### Minimum direct gap and electron affinity of films that contain selenium

For 9 films that contain selenium, the minimum direct gap and electron affinity were computed at the PBEsol level with VASP. The table gives the results.

| crystal | crystal structure | film | minimum direct gap (eV) | electron affinity (eV) |
|---|---|---|---|---|
| ZnSe(110) | zinc blende | 15.9 Å | 1.6 | 4.061 |
| MgZnSe2(11-20) | R3m | 12.2 Å | 2.1 | 3.853 |
| Te2Se(100) | C2 | 10.8 Å | 0.6 | 4.172 |
| Cd2SnTeSe2(11-20) | P3m1 | 4.2 Å | 2.0 | 3.413 |
| Pb4TeSeS2(100) | C2/m | 14.1 Å | 1.1 | 4.255 |
| MgZn4Se4S(11-20) | R3m | 8.0 Å | 2.1 | 3.717 |
| RuSe2(001) | Pa-3 | 6.0 Å | 0.5 | 4.409 |
| MgCdSeS(11-20) | P3m1 | 16.7 Å | 2.0 | 4.216 |
| Zn2Cd3Se2S3(11-20) | R3m | 6.1 Å | 1.8 | 4.002 |

Pb4TeSeS2(100) and MgCdSeS(11-20) nearly match in electron affinity (4.255 eV and 4.216 eV). In minimum direct gap they are clearly apart, with 1.1 eV for Pb4TeSeS2(100) and 2.0 eV for MgCdSeS(11-20). In most pairs of crystals, the one with the larger electron affinity has the smaller minimum direct gap. An exception appears between MgZnSe2(11-20) (electron affinity 3.853 eV, minimum direct gap 2.1 eV) and Cd2SnTeSe2(11-20) (electron affinity 3.413 eV, minimum direct gap 2.0 eV). The electron affinity is larger for MgZnSe2(11-20), but its minimum direct gap is larger. Among the 3 crystals that contain magnesium, the minimum direct gap averages 2.1 eV. Outside this group the average is 1.3 eV.